# Calculated defect formation energy, outward shift of the neighbours and maximum shift of a host atom across point defects in crystals that contain indium

For 12 point defects in crystals that contain indium, we calculate the defect formation energy, outward shift of the neighbours and maximum shift of a host atom with PET-OMat-S+D3(BJ), running the calculations in UPET 0.3.1, and collect the results in the table below.

| crystal | crystal structure | defect | defect formation energy (eV) | mean outward shift of neighbours (Å) | max. shift of a host atom (Å) |
|---|---|---|---|---|---|
| Al3In2As5 | R3m | Al vacancy (site 1 of 3), cell of 29 atoms | 2.611 | −0.6 | 2.041 |
| InSe | P-6m2 | In vacancy (site 1 of 2), cell of 31 atoms | 1.281 | −0.8 | 1.352 |
| Ga7InSe8 | Cm | Ga vacancy (site 4 of 7), cell of 31 atoms | 2.161 | −0.3 | 1.293 |
| Al2In3SbAs4 | R3m | As vacancy (site 2 of 4), cell of 29 atoms | 1.961 | −0.4 | 0.450 |
| InP | wurtzite | In vacancy, cell of 35 atoms | 4.150 | −0.3 | 0.379 |
| Al2In2AsP3 | Cm | P vacancy (next to 1 Al and 3 In), +0.5% biaxial strain in the (001) plane, cell of 47 atoms | 2.525 | −0.2 | 0.332 |
| GaInSe2 | – | Se vacancy (next to 3 Ga), sheet, cell of 35 atoms | 2.924 | −0.2 | 0.273 |
| GaInS2 | P-6m2 | Ga-on-In antisite, cell of 32 atoms | −0.271 | −0.1 | 0.203 |
| Ga3InSe2S2 | P3m1 | Ga-on-In antisite, cell of 32 atoms | −0.291 | −0.1 | 0.192 |
| LiInO2 | P4/nmm | Li-on-In antisite, +1.5% biaxial strain in the (001) plane, cell of 32 atoms | 2.387 | 0.0 | 0.117 |
| YSc2InN4 | R3m | Y-on-Sc antisite (site 1 of 2), cell of 32 atoms | 0.469 | 0.1 | 0.072 |
| In2SeS | R3m | S-on-Se antisite, cell of 28 atoms | −0.255 | 0.0 | 0.041 |

The largest outward shift of the neighbours belongs to the Y-on-Sc antisite in YSc2InN4 (0.1 Å) and the smallest to the In vacancy in InSe (−0.8 Å). The table shows an opposing tendency: a larger outward shift of the neighbours usually goes with a smaller maximum shift of a host atom. The trend does not hold for the Al vacancy in Al3In2As5 and the In vacancy in InSe. The outward shift of the neighbours of the Al vacancy in Al3In2As5 (−0.6 Å) exceeds that of the In vacancy in InSe (−0.8 Å), while the maximum shift of a host atom of the Al vacancy in Al3In2As5 (2.041 Å) is larger than the 1.352 Å of the In vacancy in InSe. Among the crystals, 3 contain sulfur. Their mean outward shift of the neighbours is −0.1 Å, against −0.3 Å for all the others.